Listed here are 14 crystals of space group P3m1 together with their density, maximum zone-centre phonon frequency without LO shift, minimum optical phonon frequency and lattice parameter a, which were computed with CHGNet 0.3.0+D3(BJ) using the chgnet package.

| crystal | density (g/cm³) | max. phonon at Γ, no LO shift (cm⁻¹) | min. optical phonon at Γ (cm⁻¹) | a (Å) |
|---|---|---|---|---|
| Al2GaN3 | 4.253 | 718.00 | 124.7 | 3.124 |
| InAlN2 | 5.425 | 666.08 | 118.1 | 3.316 |
| ScAl2N3 | 3.350 | 749.97 | 108.8 | 3.174 |
| YAl2N3 | 3.986 | 760.04 | 69.9 | 3.277 |
| MgZnSeS | 3.693 | 306.86 | 54.4 | 3.991 |
| ZnCdSeS | 5.018 | 261.70 | 54.4 | 4.051 |
| CdZnS2 | 4.535 | 291.68 | 39.6 | 3.921 |
| ZnCdSe2 | 5.473 | 190.97 | 32.6 | 4.065 |
| ZnHgSeS | 6.465 | 269.42 | 32.0 | 4.039 |
| GaInP2 | 4.586 | 308.18 | 26.5 | 3.958 |
| Mg2SeS | 2.767 | 317.40 | 23.0 | 4.058 |
| Zn2SeS | 4.758 | 281.10 | 20.1 | 3.890 |
| ZnCdTe2 | 5.771 | 154.54 | 16.0 | 4.352 |
| Al4Te2SeS | 3.889 | 419.53 | 12.8 | 3.717 |

The maximum zone-centre phonon frequency without LO shift ranges from 154.54 cm⁻¹ for ZnCdTe2 up to 760.04 cm⁻¹ for YAl2N3. There is a general tendency for the maximum zone-centre phonon frequency without LO shift to be lower in crystals whose lattice parameter a is larger. The tendency does not hold for every pair. Mg2SeS has the larger lattice parameter a (4.058 Å against 3.890 Å for Zn2SeS), yet its maximum zone-centre phonon frequency without LO shift of 317.40 cm⁻¹ is higher than that of Zn2SeS, at 281.10 cm⁻¹. Among the 4 crystals that contain nitrogen, the maximum zone-centre phonon frequency without LO shift averages 723.52 cm⁻¹, whereas the others give a mean of 280.14 cm⁻¹.